The table lists the longitudinal speed of sound, shear modulus and minimum optical phonon frequency of 11 crystals of space group Pm, all calculated with MACE-MPA-0 in MACE 0.3.16.

| crystal | longitudinal speed of sound (km/s) | shear modulus (GPa) | min. optical phonon at Γ (cm⁻¹) |
|---|---|---|---|
| Cu5AgSn2 | 3.8 | 27.2 | 45.62 |
| NiPt5SiGe2 | 3.8 | 33.5 | 41.26 |
| MgZn3Te2Se2 | 3.9 | 19.8 | 46.41 |
| Pt3IrSi2Ge2 | 4.6 | 64.0 | 42.97 |
| Si4Sn3C | 4.9 | 26.2 | 56.96 |
| PdPt2IrSi4 | 5.1 | 75.9 | 50.40 |
| Co2NiRuGe4 | 5.2 | 62.7 | 98.11 |
| Ni7PtSi6Ge2 | 5.8 | 68.3 | 73.12 |
| Zr2TiWSi4 | 6.3 | 90.3 | 93.93 |
| ScAl2InN4 | 7.4 | 68.6 | 114.21 |
| MnCo2NiB4 | 7.5 | 124.3 | 162.13 |

At the top of the shear modulus range stands MnCo2NiB4 with 124.3 GPa. At the bottom stands MgZn3Te2Se2 with 19.8 GPa. The table shows a tendency for the shear modulus to rise along with the longitudinal speed of sound. Si4Sn3C and NiPt5SiGe2 go against this tendency. Si4Sn3C has the higher longitudinal speed of sound (4.9 km/s against 3.8 km/s), yet its shear modulus, 26.2 GPa, is lower than that of NiPt5SiGe2, 33.5 GPa. Ni7PtSi6Ge2 and PdPt2IrSi4 do not follow the tendency either. Ni7PtSi6Ge2 reaches the higher longitudinal speed of sound of the two (5.8 km/s against 5.1 km/s), yet its shear modulus (68.3 GPa) is lower than that of PdPt2IrSi4 (75.9 GPa). ScAl2InN4 and MnCo2NiB4 have nearly the same longitudinal speed of sound, 7.4 km/s and 7.5 km/s, but clearly different shear moduli, 68.6 GPa and 124.3 GPa.